The following table gives calculated ionisation energy and mean nearest-neighbour distance for 16 films that contain gallium. The calculations used PBEsol as implemented in VASP.

| crystal | crystal structure | film | ionisation energy (eV) | mean nearest-neighbour distance (Å) |
|---|---|---|---|---|
| GaBSO2(010) | Ima2 | 18.0 Å | 6.238 | 1.66 |
| Al3GaO6(11-20) | R-3 | 7.3 Å | 7.329 | 1.81 |
| Al5Ga2N7(110) | – | 11 Å, Ga at the surface | 6.015 | 1.87 |
| Ga2InN3(100) | Cmc2_1 | 5.0 Å | 5.981 | 1.90 |
| GaInN2(100) | Pmn2_1 | 8.4 Å | 5.514 | 1.95 |
| AlGaPN(11-20) | P3m1 | 5.3 Å | 5.429 | 1.97 |
| Ga3As2P(100) | I-4m2 | 4.0 Å | 5.238 | 2.34 |
| GaInS3(10-10) | R32 | 7.4 Å | 6.273 | 2.35 |
| Ga2In3P5(100) | C2 | 9.0 Å | 4.667 | 2.42 |
| GaInTeS2(010) | Imm2 | 7.5 Å | 5.168 | 2.43 |
| Ga2In3As2P3(11-20) | R3m | 8.2 Å | 5.122 | 2.44 |
| Ga5SbAs4(010) | Cm | 8.2 Å | 4.864 | 2.46 |
| Al2Ga3Sb2As3(11-20) | R3m | 6.2 Å | 4.972 | 2.49 |
| GaIn2As3(010) | Cc | 19.0 Å | 4.864 | 2.51 |
| Al3Ga2Sb4P(11-20) | R3m | 6.4 Å | 4.929 | 2.56 |
| GaIn4As5(100) | I-4 | 14.2 Å | 4.691 | 2.59 |

Among the crystals listed, Al3GaO6(11-20) has the highest ionisation energy, at 7.329 eV, and Ga2In3P5(100) the lowest ionisation energy, at 4.667 eV. As the mean nearest-neighbour distance increases, the ionisation energy tends to decrease. Al2Ga3Sb2As3(11-20) has a larger mean nearest-neighbour distance than Ga2In3P5(100) (2.49 Å against 2.42 Å), yet its ionisation energy is higher, at 4.972 eV against 4.667 eV. Averaged over the 6 crystals that contain arsenic, the ionisation energy is 4.958 eV, compared with 5.754 eV for the remaining entries.